**Gap between filled and empty levels and maximum shift of a host atom across point defects in crystals that contain silicon**

Here we have 18 point defects in crystals that contain silicon, and for each one the gap between filled and empty levels and maximum shift of a host atom were calculated with PBEsol, using the unnamed plane-wave code.

| crystal | crystal structure | defect | gap between filled and empty levels (eV) | max. shift of a host atom (Å) |
|---|---|---|---|---|
| Si2Ge2SnC | P3m1 | H interstitial, −2% biaxial strain in the (0001) plane, cell of 55 atoms | 0.000 | 0.917 |
| Si3Sn9O16 | C222 | H interstitial, cell of 29 atoms | 0.000 | 0.069 |
| Si2Ge3Sn | Cm | H interstitial, cell of 37 atoms | 0.000 | 0.550 |
| Si5GeN8 | I-4 | H interstitial, cell of 57 atoms | 0.000 | 0.114 |
| BaSi2 | P4_332 | Si interstitial, cell of 25 atoms | 0.000 | 1.272 |
| Co2SiGe | P2_1 | Si-on-Co antisite (next to 6 Co, 3 Ge and 4 Si), cell of 32 atoms | 0.000 | 0.198 |
| Si3Ge11 | Cm | Ge vacancy (site 1 of 11), cell of 41 atoms | 0.000 | 0.409 |
| SiGe4 | I-4m2 | Ge vacancy (site 2 of 5), cell of 49 atoms | 0.000 | 0.570 |
| SiC | P6_3mc | Si vacancy (site 2 of 3), cell of 47 atoms | 0.443 | 0.316 |
| Si4Ge | C2 | O interstitial, cell of 31 atoms | 0.559 | 0.421 |
| Si3N4 | I-43d | N interstitial, cell of 57 atoms | 0.654 | 0.916 |
| HfSiC2 | Cmc2_1 | O interstitial, +1.5% biaxial strain in the (10-10) plane, cell of 33 atoms | 0.926 | 0.392 |
| Ge2SiN4 | Cc | Si-on-Ge antisite (site 2 of 2), cell of 28 atoms | 2.579 | 0.095 |
| Al2Ga2SiO8 | C2/m | O vacancy (next to 1 Al and 3 Ga), cell of 38 atoms | 2.890 | 0.189 |
| ThSiO4 | I4_1/amd | O interstitial, cell of 37 atoms | 4.323 | 0.511 |
| Si3GeO8 | P1 | Ge-on-Si antisite (site 2 of 3), cell of 24 atoms | 4.578 | 0.499 |
| SiO2 | P4_12_12 | O interstitial, cell of 25 atoms | 4.600 | 0.643 |
| ZrHfSi2O8 | I-4m2 | Zr-on-Hf antisite, cell of 48 atoms | 4.776 | 0.010 |

Averaged over the 6 crystals that contain oxygen, the gap between filled and empty levels is 3.528 eV. For the remaining ones it is 0.430 eV. If you try to line up the gaps between filled and empty levels against the maximum shifts of a host atom, no clear pattern comes out for these crystals.